Calculated maximum zone-centre phonon frequency without LO shift, density, mean nearest-neighbour distance and minimum optical phonon frequency of crystals that contain indium

Listed here are 8 crystals that contain indium together with their maximum zone-centre phonon frequency without LO shift, density, mean nearest-neighbour distance and minimum optical phonon frequency. All values were obtained from MACE-MPA-0 calculations carried out in MACE 0.3.16.

```
crystal        structure  max. phonon at Γ, no LO shift (cm⁻¹)  density (g/cm³)  mean nearest-neighbour distance (Å)  min. optical phonon at Γ (cm⁻¹)
SrIn2As2        P6_3/mmc                                183.85             5.28                               2.8373                             30.6
In4BiSbP2            R3m                                277.72             5.53                               2.6627                             25.2
GaInTeS               Pm                                307.32             4.61                               2.5365                             41.6
AlInAs2              R3m                                338.11             4.61                               2.5194                             56.3
AlInC       half-Heusler                                209.87             5.35                               2.4928                           -284.9
Sc2Hf2InN5          R-3m                                595.44             7.76                               2.2813                             35.6
Mn6InGeC2         P4/mmm                                587.01             7.45                               2.1133                             99.2
Sc3InO6              R-3                                667.04             4.66                               2.0870                            117.3
```

Across the table, the maximum zone-centre phonon frequency without LO shift is usually higher where the minimum optical phonon frequency is higher. Against this tendency, the maximum zone-centre phonon frequency without LO shift of AlInAs2 is lower than that of Sc2Hf2InN5, 338.11 cm⁻¹ as opposed to 595.44 cm⁻¹, even though AlInAs2 has the higher minimum optical phonon frequency of the two (56.3 cm⁻¹ as opposed to 35.6 cm⁻¹). Values of the minimum optical phonon frequency extend from 117.3 cm⁻¹ in the case of Sc3InO6 to -284.9 cm⁻¹ in the case of AlInC. By convention, imaginary phonon frequencies are listed in the table as negative numbers. A structure with such a frequency is not stable in this form.